Table of ionisation energy, electron affinity and band gap for films with (100) faces that contain carbon

The following table gives the ionisation energy, electron affinity and band gap of 8 films with (100) faces that contain carbon. The values are results of PBE calculations carried out in VASP 6.6.1. Before these calculations, all structures were relaxed with PBEsol.

```
crystal       crystal structure    film  ionisation energy (eV)  electron affinity (eV)  band gap (eV)
Ti2CO2(100)               I-4m2   9.8 Å                     4.3                   4.142            0.2
Zr4As4C(100)             I4/mmm   9.3 Å                     4.4                   4.130            0.3
Si2GeC(100)              Pmn2_1  10.1 Å                     4.8                   4.552            0.3
Si3Ge2C(100)               Imm2   3.6 Å                     5.0                   4.195            0.8
Si5C(100)                  Imm2   3.5 Å                     5.2                   4.321            0.9
BaCO3(100)                 C2/m  10.1 Å                     5.2                   1.372            3.8
Si3GeC2(100)               Imm2   9.4 Å                     5.3                   4.704            0.6
KLaC2O6(100)             Pmn2_1  10.2 Å                     5.8                   2.315            3.5
```

The largest band gap belongs to BaCO3(100) (3.8 eV) and the smallest to Ti2CO2(100) (0.2 eV). The ionisation energy and the band gap broadly go together: crystals whose ionisation energy is higher mostly have a larger band gap. A departure from this is found for Si3GeC2(100) and Si5C(100). Although the ionisation energy of Si3GeC2(100) is higher (5.3 eV versus 5.2 eV), its band gap is smaller (0.6 eV versus 0.9 eV).